Computed band gaps for a set of crystals that contain tantalum

Listed below are 10 crystals that contain tantalum with their band gaps, as obtained from SCAN calculations in GPAW. Prior to these calculations, all structures were relaxed with PBE. The mean atomic mass is not a calculated result but follows directly from the chemical formula.

```
crystal,band gap (eV),mean atomic mass (u)
TaNb5C5 (Cm),0.00,64.14
LiTaO3 (R3c),4.14,47.18
NaLiTaNbSe6 (R3),0.73,77.76
TaCo2Ru (P4/mmm),0.00,99.97
Ta2C (CdI2 type),0.00,124.64
Ta3Ge (Pm-3n),0.00,153.87
TaNbC2 (P-6m2),0.00,74.47
Ba2LaTaO6 (Fm-3m),3.97,69.05
NaLiTaNbO6 (R3),3.73,39.98
TaGaC2 (R3m),0.74,68.67
```

Although the mean atomic mass is almost equal for Ba2LaTaO6 and TaGaC2, at 69.05 u and 68.67 u, the band gap differs markedly: 3.97 eV for Ba2LaTaO6 against 0.74 eV for TaGaC2. For most crystals in the table, a higher mean atomic mass is accompanied by a smaller band gap.

An exception to this tendency is NaLiTaNbSe6: its mean atomic mass is higher than that of TaNb5C5 (77.76 u against 64.14 u), yet its band gap is larger (0.73 eV against 0.00 eV). The average band gap differs between the 3 crystals that contain oxygen (3.95 eV) and the rest of the table (0.21 eV).